Calculations with PET-OMAD-S in UPET give the transverse speed of sound, minimum optical phonon frequency, elastic constant C11 and elastic constant C44 of the 12 crystals of space group I4_1/amd that contain oxygen listed here.

```json
[
  {"crystal": "ZrCO4", "transverse speed of sound (km/s)": 4.8, "min. optical phonon at Γ (cm⁻¹)": 124.11, "C11 (GPa)": 387.84, "C44 (GPa)": 131},
  {"crystal": "SnSiO4", "transverse speed of sound (km/s)": 4.1, "min. optical phonon at Γ (cm⁻¹)": 130.33, "C11 (GPa)": 364.18, "C44 (GPa)": 87},
  {"crystal": "ScAsO4", "transverse speed of sound (km/s)": 4.0, "min. optical phonon at Γ (cm⁻¹)": 96.66, "C11 (GPa)": 240.76, "C44 (GPa)": 81},
  {"crystal": "HfSiO4", "transverse speed of sound (km/s)": 3.9, "min. optical phonon at Γ (cm⁻¹)": 145.62, "C11 (GPa)": 418.21, "C44 (GPa)": 109},
  {"crystal": "TiO2", "transverse speed of sound (km/s)": 3.7, "min. optical phonon at Γ (cm⁻¹)": 124.61, "C11 (GPa)": 359.59, "C44 (GPa)": 38},
  {"crystal": "InPO4", "transverse speed of sound (km/s)": 3.4, "min. optical phonon at Γ (cm⁻¹)": 94.65, "C11 (GPa)": 236.13, "C44 (GPa)": 68},
  {"crystal": "LuPO4", "transverse speed of sound (km/s)": 3.3, "min. optical phonon at Γ (cm⁻¹)": 95.27, "C11 (GPa)": 211.40, "C44 (GPa)": 51},
  {"crystal": "CaCrO4", "transverse speed of sound (km/s)": 3.1, "min. optical phonon at Γ (cm⁻¹)": 56.46, "C11 (GPa)": 138.11, "C44 (GPa)": 32},
  {"crystal": "LuAsO4", "transverse speed of sound (km/s)": 2.9, "min. optical phonon at Γ (cm⁻¹)": 96.06, "C11 (GPa)": 187.64, "C44 (GPa)": 46},
  {"crystal": "LuVO4", "transverse speed of sound (km/s)": 2.8, "min. optical phonon at Γ (cm⁻¹)": 88.95, "C11 (GPa)": 194.73, "C44 (GPa)": 30},
  {"crystal": "YTaO4", "transverse speed of sound (km/s)": 2.5, "min. optical phonon at Γ (cm⁻¹)": 75.35, "C11 (GPa)": 243.12, "C44 (GPa)": 29},
  {"crystal": "CaWO4", "transverse speed of sound (km/s)": 2.3, "min. optical phonon at Γ (cm⁻¹)": 65.43, "C11 (GPa)": 147.88, "C44 (GPa)": 20}
]
```

Crystals with a higher elastic constant C44 tend to have a higher transverse speed of sound as well. The trend does not hold everywhere. Compared with TiO2, LuPO4 has a higher elastic constant C44 (51 GPa against 38 GPa), but its transverse speed of sound is lower (3.3 km/s against 3.7 km/s).